## Values of mean nearest-neighbour distance, density and formation energy in a set of crystals of space group P4/mmm

We calculated the mean nearest-neighbour distance, density and formation energy of 10 crystals of space group P4/mmm with PET-OMat-S, using UPET, and list them in the following table.

<table>
<tr><th>crystal</th><th>mean nearest-neighbour distance (Å)</th><th>density (g/cm³)</th><th>formation energy (eV/atom)</th></tr>
<tr><td>Hg2TeSe</td><td>2.983</td><td>9.37</td><td>-0.0005</td></tr>
<tr><td>Mn2AlAu</td><td>2.681</td><td>9.22</td><td>-0.0984</td></tr>
<tr><td>Al2CuRh</td><td>2.594</td><td>6.80</td><td>-0.6412</td></tr>
<tr><td>SrTi2PbS6</td><td>2.585</td><td>4.44</td><td>-1.1434</td></tr>
<tr><td>MnNi6Pt</td><td>2.523</td><td>10.68</td><td>-0.0872</td></tr>
<tr><td>Fe5Co2NiPt2</td><td>2.518</td><td>11.26</td><td>-0.0918</td></tr>
<tr><td>Fe4Co3Pt</td><td>2.466</td><td>10.13</td><td>-0.0560</td></tr>
<tr><td>LuYN2</td><td>2.416</td><td>8.60</td><td>-1.8490</td></tr>
<tr><td>ScZrN2</td><td>2.272</td><td>5.78</td><td>-1.9425</td></tr>
<tr><td>TiNbN2</td><td>2.179</td><td>6.73</td><td>-1.3272</td></tr>
</table>

The density is usually higher where the formation energy is higher. Exceptions exist. One is Hg2TeSe, whose formation energy of -0.0005 eV/atom is higher than the -0.0918 eV/atom of Fe5Co2NiPt2, while its density of 9.37 g/cm³ is lower than the 11.26 g/cm³ of Fe5Co2NiPt2. The comparison of SrTi2PbS6 with LuYN2 also runs against the tendency. SrTi2PbS6 has a higher formation energy, -1.1434 eV/atom compared with -1.8490 eV/atom, while its density, 4.44 g/cm³, is lower than that of LuYN2, 8.60 g/cm³. Grouping the crystals by whether they contain nitrogen gives a mean formation energy of -1.7062 eV/atom for the 3 that do and -0.3026 eV/atom for the others. Values of formation energy range from -1.9425 eV/atom for ScZrN2 to -0.0005 eV/atom for Hg2TeSe.